Crystals of space group C2/c, calculated maximum atomic spin moment, volume per atom and band gap on the k-point mesh

For 11 crystals of space group C2/c, maximum atomic spin moment, volume per atom and band gap on the k-point mesh were calculated with PBE+U using VASP. The results are listed below. Gaps under 0.1 eV are given as zero. The mean atomic mass needs no calculation. It is fixed by the formula.

| crystal | max. spin moment of an atom (μB) | volume per atom (Å³) | gap on the k-point mesh (eV) | mean atomic mass (u) |
|---|---|---|---|---|
| VTlGeO5 | 1.1 | 13.04 | 0.0 | 51 |
| NiAg2P2O7 | 1.8 | 14.44 | 1.8 | 37 |
| Cr2InSbO8 | 2.2 | 10.84 | 0.4 | 39 |
| Nb2Co2NiO8 | 2.7 | 11.41 | 2.2 | 38 |
| NaCrSi2O6 | 2.9 | 10.99 | 3.0 | 23 |
| NaCoSi2O6 | 3.1 | 11.08 | 1.5 | 23 |
| CoAg2F5 | 3.2 | 14.23 | 0.7 | 46 |
| KFe2F5 | 3.8 | 15.90 | 3.0 | 31 |
| YMnTeO6 | 3.9 | 12.83 | 1.3 | 41 |
| CsFeCoF6 | 4.4 | 16.50 | 2.0 | 40 |
| CaEu2O3 | 6.7 | 16.28 | 0.6 | 65 |

The table shows a tendency for mean atomic mass to be lower where band gap on the k-point mesh is larger. Compare Nb2Co2NiO8 and NaCoSi2O6: Nb2Co2NiO8 has the larger band gap on the k-point mesh (2.2 eV, 1.5 eV), yet its mean atomic mass of 38 u is higher than that of NaCoSi2O6, 23 u. Another exception: CoAg2F5 has a larger band gap on the k-point mesh than Cr2InSbO8 (0.7 eV versus 0.4 eV), while its mean atomic mass is higher (46 u versus 39 u).